None of the values in this table are measured. The outward shift of the neighbours and maximum shift of a host atom of these 20 germanium vacancies come from r2SCAN calculations carried out in the unnamed code.

| crystal | crystal structure | defect | mean outward shift of neighbours (Å) | max. shift of a host atom (Å) |
|---|---|---|---|---|
| Si2GeSnC2 | P3m1 | Ge vacancy (site 2 of 2), cell of 47 atoms | -0.544 | 1.870 |
| Si2Ge7Sn5 | R3m | Ge vacancy (site 4 of 7), cell of 41 atoms | -0.471 | 0.922 |
| SiGe13 | R3m | Ge vacancy (site 10 of 13), cell of 41 atoms | -0.337 | 0.365 |
| Ge | P6_3/mmc | Ge vacancy, cell of 47 atoms | -0.317 | 0.390 |
| Si5GeC4 | I-4 | Ge vacancy, cell of 39 atoms | -0.238 | 0.330 |
| SiGe | P2_1 | Ge vacancy (site 1 of 8), cell of 31 atoms | -0.229 | 0.290 |
| CdCu2GeSe4 | I-42m | Ge vacancy, cell of 31 atoms | -0.137 | 0.249 |
| LaCu2Ge2 | I4/mmm | Ge vacancy, cell of 24 atoms | -0.120 | 0.160 |
| Si4Ge3Sn | P3m1 | Ge vacancy (site 2 of 3), cell of 31 atoms | -0.092 | 0.200 |
| HfZn2Ge | P4/mmm | Ge vacancy, cell of 31 atoms | -0.074 | 0.145 |
| Si4GeC3 | P-43m | Ge vacancy, cell of 63 atoms | -0.072 | 0.072 |
| TiWSiGe | Pmm2 | Ge vacancy (next to 2 Ge, 4 Si, 4 Ti and 2 W), cell of 31 atoms | -0.057 | 0.141 |
| WMoSi2Ge2 | Amm2 | Ge vacancy (next to 2 Ge, 2 Mo, 3 Si and 3 W), cell of 35 atoms | -0.057 | 0.219 |
| PdPtSiGe | Pmc2_1 | Ge vacancy, cell of 31 atoms | -0.042 | 0.130 |
| Nb5Ge3B | P6_3/mcm | Ge vacancy, cell of 35 atoms | -0.034 | 0.076 |
| PdGe | Pnma | Ge vacancy, cell of 31 atoms | -0.004 | 0.106 |
| LiPd2Ge | Heusler | Ge vacancy, cell of 31 atoms | 0.017 | 0.036 |
| SiGe4SnN8 | I-4 | Ge vacancy, cell of 27 atoms | 0.072 | 0.239 |
| Ca2Ge | antifluorite | Ge vacancy, cell of 47 atoms | 0.123 | 0.123 |
| ZrHfTiGeO8 | I-4 | Ge vacancy, cell of 59 atoms | 0.132 | 0.143 |

Of all the crystals listed, the Ge vacancy in Si2GeSnC2 has the largest maximum shift of a host atom (1.870 Å) and the Ge vacancy in LiPd2Ge the smallest (0.036 Å). In most cases, going to a crystal with a larger outward shift of the neighbours brings a smaller maximum shift of a host atom.

The tendency does not hold everywhere. Take the Ge vacancy in SiGe4SnN8 and the Ge vacancy in Si4GeC3: the Ge vacancy in SiGe4SnN8 has the larger outward shift of the neighbours, 0.072 Å against -0.072 Å, but its maximum shift of a host atom of 0.239 Å is larger than the 0.072 Å of the Ge vacancy in Si4GeC3. The 4 crystals that contain tin have a mean maximum shift of a host atom of 0.808 Å. For the others the mean is 0.186 Å.